### Elastic constant C12, density and Debye temperature for a set of crystals of two elements

For 13 crystals of two elements, the table gives elastic constant C12, density and Debye temperature. The values come from PBEsol calculations that I run in VASP.

```
crystal,structure,C12 (GPa),density (g/cm³),elastic Debye temperature (K)
NaP3,R-3m,13.27,1.6,112.2
AlAs,zinc blende,54.53,3.7,380.9
CeO,rock salt,66.73,8.7,427.5
SrCo2,cubic Laves,72.95,7.0,200.2
Si7C,I-42m,77.14,2.5,693.5
V3Rh,Pm-3n,136.73,8.1,528.0
BeRh,CsCl type,141.17,8.9,544.6
Nb3Os,Pm-3n,143.70,11.7,375.4
TaMo3,P4/mmm,165.61,12.3,408.1
NbNi4,I4/m,174.51,9.4,433.9
WMo,CsCl type,192.63,15.0,413.3
RuO2,Pa-3,218.96,7.9,714.1
NbW2,cubic Laves,222.61,14.9,298.3
```

I see a tendency for the density to be higher in crystals whose elastic constant C12 is higher. Against this tendency, RuO2 has a higher elastic constant C12 than Nb3Os (218.96 GPa against 143.70 GPa) and yet a lower density (7.9 g/cm³ against 11.7 g/cm³). NaP3 has the lowest elastic constant C12, 13.27 GPa, and NbW2 the highest, 222.61 GPa.